Computed minimum direct gaps of crystals that contain phosphorus

Here we have 15 crystals that contain phosphorus, and the table gives their minimum direct gaps as we calculate them with r2SCAN in the unnamed plane-wave code. The structures we start from come out of an earlier relaxation with PBE, not with the method used here. The formula alone fixes the mean atomic mass, so that column needs no calculation.

```
crystal      structure  minimum direct gap (eV)  mean atomic mass (u)
AlPO4           P3_121                     6.35                    20
Y2TaPO8             Cm                     3.78                    43
Al5As2P3           R3m                     2.60                    38
Li3PSe2S2      P-42_1m                     2.51                    34
Al2AsP              Cm                     2.10                    40
AlInP2             R3m                     1.67                    51
AlInAsP            R3m                     1.53                    62
Ga4InP5            R3m                     1.40                    55
Al3InSb2P2          Cm                     1.36                    63
OsAsP           Pmn2_1                     1.18                    99
GaIn5P6           P31m                     1.03                    69
GaIn5P6             Cm                     0.97                    69
Ga2In3As2P3         Cm                     0.60                    73
Al5P3N2            R3m                     0.29                    26
In2AsP             R3m                     0.28                    84
```

When the mean atomic mass goes up, the minimum direct gap mostly goes down. AlInAsP breaks this: its mean atomic mass is 62 u against 26 u for Al5P3N2, so it has the higher mean atomic mass, yet its minimum direct gap of 1.53 eV is larger than the 0.29 eV of Al5P3N2. If we split the table, the 8 crystals that contain indium average 1.10 eV in minimum direct gap, while the rest average 2.69 eV.